### Crystals of three elements: calculated density and volume per atom

For 12 crystals of three elements I computed density and volume per atom at the PET-MAD-S 1.6 level in UPET. The table gives the values. The mean atomic mass is not a result of the calculations. It follows directly from the formula.

| crystal | density (g/cm³) | mean atomic mass (u) | volume per atom (Å³) |
|---|---|---|---|
| InPt5Pb (P4/mmm) | 17.0 | 185 | 18.139 |
| TaV3B4 (Cm) | 8.1 | 47 | 9.628 |
| Zr2PdSb3 (P-4m2) | 8.0 | 109 | 22.640 |
| Nb2CN (C2/m) | 7.8 | 53 | 11.204 |
| LaHO2 (P2_1/m) | 5.3 | 43 | 13.372 |
| RbLuS2 (R-3m) | 5.2 | 81 | 25.976 |
| Al2BiSb (P-4m2) | 5.2 | 96 | 30.888 |
| SrSiSb (R3) | 4.4 | 79 | 29.965 |
| ZnGeP2 (R3m) | 4.1 | 50 | 20.135 |
| MgZn3S4 (P-43m) | 3.6 | 44 | 20.315 |
| Mg2PBr (R3m) | 2.4 | 40 | 27.349 |
| NaLiC2 (Imm2) | 1.5 | 13 | 15.299 |

I find the highest density for InPt5Pb (17.0 g/cm³) and the lowest for NaLiC2 (1.5 g/cm³). In most cases I see a higher mean atomic mass go along with a higher density.

TaV3B4 and Al2BiSb are an exception. TaV3B4 has the higher density (8.1 g/cm³ against 5.2 g/cm³). Yet its mean atomic mass is lower, at 47 u against 96 u. Al2BiSb has the heavier atoms but is less dense than TaV3B4. The reason is the volume: each atom of Al2BiSb takes up 30.888 Å³, against 9.628 Å³ in TaV3B4, and density is mean atomic mass divided by volume per atom.